Using RPBE as implemented in SIESTA, we computed the net spin moments per atom of 7 crystals of space group P-4m2, and the table shows them side by side. The atomic positions and cell shapes were taken from PBEsol relaxations done beforehand. Unlike the other columns, the mean atomic mass comes straight from the formula rather than from the calculations.

```
crystal    net moment per atom (μB)  mean atomic mass (u)
Mn2SeO                         0.00                    51
Mn2SO                          0.00                    39
TiNbO4                         0.16                    34
Fe3Co2Cu7                      0.97                    61
Fe3Co2Pt7                      1.28                   138
Fe3Co2Pd7                      1.28                    86
Fe3Co2Ni7                      1.35                    58
```

Crystals with a higher mean atomic mass tend to have a larger net spin moment per atom as well. The rule does not hold for every pair. Mn2SeO has a higher mean atomic mass than TiNbO4 (51 u against 34 u), yet a smaller net spin moment per atom (0.00 μB against 0.16 μB). The 3 crystals that contain oxygen have a mean net spin moment per atom of 0.05 μB, against 1.22 μB for the rest.